For 8 crystals of two elements, the table gives the shortest interatomic distance, minimum direct gap and width of the top valence band as calculated with PBE in the unnamed code.

```
crystal             shortest distance (Å)  minimum direct gap (eV)  top valence band width (eV)
GeO2 (P3_121)                       1.767                      3.3                          0.2
NaCl (rock salt)                    2.848                      5.0                          0.7
HfO2 (Pca2_1)                       2.045                      4.6                          0.8
TiO2 (anatase)                      1.946                      2.4                          0.8
TlBr (zinc blende)                  3.248                      3.1                          1.1
CsI (CsCl type)                     4.042                      3.8                          1.1
GeSe (wurtzite)                     2.604                      1.3                          2.1
BN (wurtzite)                       1.567                      8.2                          5.4
```

The largest minimum direct gap belongs to BN at 8.2 eV, the smallest minimum direct gap to GeSe at 1.3 eV. The minimum direct gap says little about the shortest interatomic distance in this set of crystals.